## Crystals that contain nitrogen and their minimum direct gap and effective electron mass

Below you will find 15 crystals that contain nitrogen. Their minimum direct gap and effective electron mass were computed with WC in SIESTA 5.4.2.

| crystal | minimum direct gap (eV) | electron mass (mₑ) |
|---|---|---|
| Zr3Si3N8 (Pm) | 1.85 | 0.826 |
| ScInN2 (R3m) | 1.39 | 0.202 |
| Y2GaN3 (I4/mmm) | 0.68 | 0.233 |
| CaMgNCl (I-4m2) | 1.42 | 0.226 |
| Sc5InN6 (Cm) | 1.80 | 0.517 |
| Zr3Si3N8 (R-3m) | 1.44 | 0.491 |
| ScAlIn2N4 (Cm) | 1.45 | 0.187 |
| SrLi4N2 (I4_1/amd) | 1.17 | 0.251 |
| Hf3Si3N8 (Pm) | 2.16 | 0.651 |
| GaH3NF3 (Aem2) | 5.35 | 0.556 |
| YInN2 (R3m) | 0.88 | 0.138 |
| Ge3N2O3 (Cmc2_1) | 0.84 | 0.167 |
| AlCuNF (P3m1) | 1.34 | 0.454 |
| ZnSiN2 (Pna2_1) | 3.81 | 0.329 |
| CaMgNF (I-4m2) | 0.89 | 0.247 |

On the whole, a larger effective electron mass goes with a larger minimum direct gap in this table. Expect some exceptions. The tendency does not hold for SrLi4N2 and ScAlIn2N4. The effective electron mass of SrLi4N2 is 0.251 mₑ and that of ScAlIn2N4 is 0.187 mₑ, but the minimum direct gap of SrLi4N2 (1.17 eV) is smaller than that of ScAlIn2N4 (1.45 eV).